### Density of states near the Fermi level and surface energy for films with (0001) faces

The following 10 films with (0001) faces are listed with their density of states near the Fermi level and surface energy, as calculated in Quantum ESPRESSO with PBE.

```
crystal	crystal structure	film	DOS within 0.2 eV of the Fermi level (states/eV per atom)	surface energy (J/m²)
Zn(0001)	hcp	4.9 Å	0.3	0.4
Pb(0001)	hcp	5.8 Å	0.5	0.2
PdPt3Bi8(0001)	R-3	7.8 Å	0.6	0.7
Ti2O3(0001)	R-3c	4.7 Å	0.7	1.0
Tc(0001)	hcp	13.2 Å	0.8	2.2
WPb2(0001)	P6_222	12.7 Å	0.8	0.4
Zr(0001)	hcp	12.9 Å	1.3	1.6
Ru(0001)	hcp	4.3 Å	1.4	2.6
Sc3Cd(0001)	P6_3/mmc	10.4 Å	1.9	1.2
Pd(0001)	P6_3/mmc	15.8 Å	2.4	1.3
```

Crystals with a higher density of states near the Fermi level mostly have a higher surface energy as well. Compare Sc3Cd(0001) and Tc(0001): density of states near the Fermi level 1.9 states/eV per atom against 0.8 states/eV per atom, surface energy 1.2 J/m² against 2.2 J/m². Here the higher density of states near the Fermi level comes with a surface energy that is lower. The density of states near the Fermi level of Pd(0001), 2.4 states/eV per atom, is the highest in the table. That of Zn(0001), 0.3 states/eV per atom, is the lowest.